For 10 crystals that contain indium, the minimum optical phonon frequency, density and maximum zone-centre phonon frequency without LO shift were calculated at the PBEsol level using VASP. The results are collected in the following table.

```json
[
  {"crystal": "AlInBiAs (R3m)", "min. optical phonon at Γ (cm⁻¹)": 35.50, "density (g/cm³)": 5.9, "max. phonon at Γ, no LO shift (cm⁻¹)": 340},
  {"crystal": "GaIn2SbP2 (P3m1)", "min. optical phonon at Γ (cm⁻¹)": 42.89, "density (g/cm³)": 5.1, "max. phonon at Γ, no LO shift (cm⁻¹)": 342},
  {"crystal": "Ga3InP4 (P-4m2)", "min. optical phonon at Γ (cm⁻¹)": 67.44, "density (g/cm³)": 4.4, "max. phonon at Γ, no LO shift (cm⁻¹)": 368},
  {"crystal": "In2CuAg (Pmm2)", "min. optical phonon at Γ (cm⁻¹)": 38.09, "density (g/cm³)": 8.9, "max. phonon at Γ, no LO shift (cm⁻¹)": 173},
  {"crystal": "InAgAsCl (I2_12_12_1)", "min. optical phonon at Γ (cm⁻¹)": 10.95, "density (g/cm³)": 5.1, "max. phonon at Γ, no LO shift (cm⁻¹)": 250},
  {"crystal": "AlIn3As3P (P3m1)", "min. optical phonon at Γ (cm⁻¹)": 36.88, "density (g/cm³)": 5.0, "max. phonon at Γ, no LO shift (cm⁻¹)": 410},
  {"crystal": "AlIn3Sb4 (P-4m2)", "min. optical phonon at Γ (cm⁻¹)": 38.37, "density (g/cm³)": 5.4, "max. phonon at Γ, no LO shift (cm⁻¹)": 302},
  {"crystal": "AlIn3Pt2 (Cmmm)", "min. optical phonon at Γ (cm⁻¹)": 47.78, "density (g/cm³)": 10.3, "max. phonon at Γ, no LO shift (cm⁻¹)": 259},
  {"crystal": "InB2AsP2 (P3m1)", "min. optical phonon at Γ (cm⁻¹)": 57.70, "density (g/cm³)": 4.7, "max. phonon at Γ, no LO shift (cm⁻¹)": 707},
  {"crystal": "In3SbAsP (Cm)", "min. optical phonon at Γ (cm⁻¹)": 44.02, "density (g/cm³)": 5.4, "max. phonon at Γ, no LO shift (cm⁻¹)": 303}
]
```

At one end of the density range stands AlIn3Pt2 with 10.3 g/cm³. At the other end stands Ga3InP4 with 4.4 g/cm³. As a rule, though not without exception, a crystal with a higher maximum zone-centre phonon frequency without LO shift has a lower density. The trend does not hold for every pair. AlInBiAs has the higher maximum zone-centre phonon frequency without LO shift (340 cm⁻¹ against 250 cm⁻¹), yet its density is higher than that of InAgAsCl (5.9 g/cm³ against 5.1 g/cm³). Of the crystals in the table, 5 contain phosphorus. Their mean density is 4.9 g/cm³, against 7.1 g/cm³ for the others.